**Results for crystals that contain magnesium: formation energy and band gap**

Using Quantum ESPRESSO at the PBEsol level, I obtained the formation energy and band gap of 8 crystals that contain magnesium, as listed below. The column of mean atomic mass needs no calculation, since the formula determines it.

| crystal | structure | mean atomic mass (u) | formation energy (eV/atom) | band gap (eV) |
|---|---|---|---|---|
| MgCo6P4 | P-6m2 | 45.62 | −0.715 | 0.0 |
| Mg4AlInB12 | Immm | 20.49 | −0.006 | 0.0 |
| Mg2CuO3 | Immm | 26.69 | −1.808 | 0.0 |
| MgTc4O8 | R-3m | 41.56 | −1.534 | 0.0 |
| MgHgTe2 | P6_3mc | 120.02 | −0.460 | 0.2 |
| Mg2CrSO8 | Amm2 | 21.72 | −2.121 | 2.6 |
| MgZnSiSnO6 | R3 | 33.25 | −2.154 | 2.6 |
| CaMgO4 | P2_1/c | 21.40 | −1.872 | 3.5 |

Crystals with a higher formation energy mostly have a smaller band gap. Not every pair follows this. For MgHgTe2 the formation energy is −0.460 eV/atom and for Mg2CuO3 it is −1.808 eV/atom, so MgHgTe2 has the higher formation energy, yet the band gap of MgHgTe2, 0.2 eV, is larger than that of Mg2CuO3, 0.0 eV. The formation energy is highest for Mg4AlInB12, with −0.006 eV/atom, and lowest for MgZnSiSnO6, with −2.154 eV/atom. I average the formation energy separately: −1.898 eV/atom for the 5 crystals that contain oxygen, and −0.394 eV/atom for the rest.